This brief covers 16 crystals of two elements. For each, it gives minimum direct gap and effective electron mass. The values come from rSCAN calculations run in GPAW.

```json
[
  {"crystal": "KF (rock salt)", "minimum direct gap (eV)": 6.9, "electron mass (mₑ)": 0.54},
  {"crystal": "RbF (rock salt)", "minimum direct gap (eV)": 6.5, "electron mass (mₑ)": 0.47},
  {"crystal": "CsF (rock salt)", "minimum direct gap (eV)": 6.2, "electron mass (mₑ)": 0.42},
  {"crystal": "NaCl (rock salt)", "minimum direct gap (eV)": 5.9, "electron mass (mₑ)": 0.40},
  {"crystal": "NaBr (rock salt)", "minimum direct gap (eV)": 4.9, "electron mass (mₑ)": 0.33},
  {"crystal": "SiS2 (I-42d)", "minimum direct gap (eV)": 3.7, "electron mass (mₑ)": 0.51},
  {"crystal": "BP (wurtzite)", "minimum direct gap (eV)": 2.9, "electron mass (mₑ)": 0.34},
  {"crystal": "CsH (rock salt)", "minimum direct gap (eV)": 2.6, "electron mass (mₑ)": 0.46},
  {"crystal": "K2Te (antifluorite)", "minimum direct gap (eV)": 2.5, "electron mass (mₑ)": 0.31},
  {"crystal": "GeSe2 (I-42d)", "minimum direct gap (eV)": 2.2, "electron mass (mₑ)": 0.71},
  {"crystal": "MgSe2 (Pa-3)", "minimum direct gap (eV)": 2.2, "electron mass (mₑ)": 0.67},
  {"crystal": "GaP (wurtzite)", "minimum direct gap (eV)": 1.7, "electron mass (mₑ)": 0.19},
  {"crystal": "ScN (P6_3/mmc)", "minimum direct gap (eV)": 1.5, "electron mass (mₑ)": 0.40},
  {"crystal": "InP (zinc blende)", "minimum direct gap (eV)": 1.0, "electron mass (mₑ)": 0.07},
  {"crystal": "Na3Sb (P6_3/mmc)", "minimum direct gap (eV)": 0.8, "electron mass (mₑ)": 0.11},
  {"crystal": "CrSi2 (P6_422)", "minimum direct gap (eV)": 0.8, "electron mass (mₑ)": 0.89}
]
```

For effective electron mass, CrSi2 leads with 0.89 mₑ. InP comes last with 0.07 mₑ. The minimum direct gap and the effective electron mass show no clear relation in this table.

One element steps down its group in the series KF 0.54 mₑ, RbF 0.47 mₑ, CsF 0.42 mₑ. Each step lowers the effective electron mass. Of the crystals listed, 3 contain phosphorus. On average, their effective electron mass is 0.20 mₑ. For the others it is 0.48 mₑ.